Calculated maximum zone-centre phonon frequency without LO shift, minimum optical phonon frequency and formation energy for crystals of two elements

Here we look at 11 crystals of two elements. For each one, the table gives the maximum zone-centre phonon frequency without LO shift, minimum optical phonon frequency and formation energy, calculated with MACE-MPA-0+D3(BJ) using MACE 0.3.16.

```
crystal            max. phonon at Γ, no LO shift (cm⁻¹)  min. optical phonon at Γ (cm⁻¹)  formation energy (eV/atom)
Sb2Se3 (Pnma)                                     202.6                             17.7                       −0.29
AuI (wurtzite)                                    111.5                             19.6                       −0.10
WSe2 (P6_3/mmc)                                   298.4                             22.5                       −0.59
InSb (wurtzite)                                   182.1                             32.2                       −0.04
InTe (R3m)                                        196.1                             34.7                       −0.27
Bi2Se3 (R-3m)                                     188.6                             42.5                       −0.45
SiO2 (P4_12_12)                                  1145.2                             61.4                       −2.99
SnO2 (rutile)                                     726.6                             99.1                       −1.94
ZrSe2 (CdI2 type)                                 227.6                            132.0                       −1.35
GaN (wurtzite)                                    670.5                            133.7                       −0.64
Al2O3 (R-3c)                                      748.2                            297.6                       −3.26
```

The formation energy spans a range from −3.26 eV/atom for Al2O3 up to −0.04 eV/atom for InSb. These are the lowest and highest values in the table. Comparing any two crystals in the table, the one with the higher maximum zone-centre phonon frequency without LO shift will usually have the lower formation energy. This is a general pattern rather than a rule without exceptions. One exception is given by Sb2Se3 and Bi2Se3, with values of maximum zone-centre phonon frequency without LO shift of 202.6 cm⁻¹ and 188.6 cm⁻¹ and values of formation energy of −0.29 eV/atom and −0.45 eV/atom. Here the crystal with the higher maximum zone-centre phonon frequency without LO shift, Sb2Se3, has the higher formation energy. It helps to compare groups. Among the 3 crystals that contain oxygen, the formation energy averages −2.73 eV/atom, whereas the remaining crystals average −0.47 eV/atom.